Listed here are 12 crystals of space group Pmn2_1 that contain sulfur together with their mean nearest-neighbour distance, band gap and density, which were computed with PBE+D3(BJ) using VASP. The mean atomic mass listed in the table is not a result of the calculations but follows directly from the chemical formula.

```
crystal   mean atomic mass (u)  mean nearest-neighbour distance (Å)  band gap (eV)  density (g/cm³)
Sn2SeS3                     69                               2.6065           0.79              4.9
In4Se3S                     91                               2.6146           0.47              5.3
Mo2TeS3                     69                               2.4501           0.59              6.1
WMoS4                       68                               2.4087           0.00              6.4
Mo2Se3S                     77                               2.4629           0.71              6.7
VWTeS3                      76                               2.4189           0.00              6.8
VReTeS3                     77                               2.4002           0.27              7.0
ReMoSeS3                    76                               2.4068           0.00              7.2
WMoTeS3                     84                               2.4516           0.64              7.3
TaIrS4                      84                               2.3905           0.24              7.5
WMoTe3S                    116                               2.6164           0.67              8.5
W2TeS3                      99                               2.4580           0.71              8.5
```

There is a general tendency for the mean nearest-neighbour distance to be larger in crystals whose band gap is larger. The tendency does not hold for every pair. VReTeS3 has the larger band gap (0.27 eV against 0.00 eV for VWTeS3), yet its mean nearest-neighbour distance of 2.4002 Å is smaller than that of VWTeS3, at 2.4189 Å.